## Sheets that contain iodine: energy above the bulk, band gap and layer spacing

This table covers 7 sheets that contain iodine. The columns give energy above the bulk, band gap and layer spacing, calculated with r2SCAN+rVV10 in the unnamed plane-wave code.

| crystal | form | energy above the bulk (J/m²) | band gap (eV) | layer spacing (Å) |
|---|---|---|---|---|
| PbI2 | 2 layers | 0.18 | 2.83 | 7.08 |
| GeSnI2Br2 | 3 layers | 0.20 | 1.85 | 6.71 |
| NiIClO8 | 2 layers | 0.25 | 1.81 | 7.19 |
| LaBiI2O2 | 2 layers | 0.30 | 1.41 | 9.22 |
| NbI2O | 2 layers | 0.26 | 1.11 | 7.42 |
| Y2GeI2 | 2 layers | 0.22 | 0.41 | 10.54 |
| WPI | 2 layers | 1.07 | 0.00 | 6.38 |

WPI has the highest energy above the bulk in the table, 1.07 J/m². The lowest energy above the bulk belongs to PbI2, with 0.18 J/m². Sorted by energy above the bulk, the crystals show a mostly falling band gap. A crystal with a higher energy above the bulk usually has a smaller band gap. LaBiI2O2 and Y2GeI2 break the trend. The energy above the bulk is higher for LaBiI2O2 (0.30 J/m²) than for Y2GeI2 (0.22 J/m²). The band gap is larger for LaBiI2O2 (1.41 eV) than for Y2GeI2 (0.41 eV).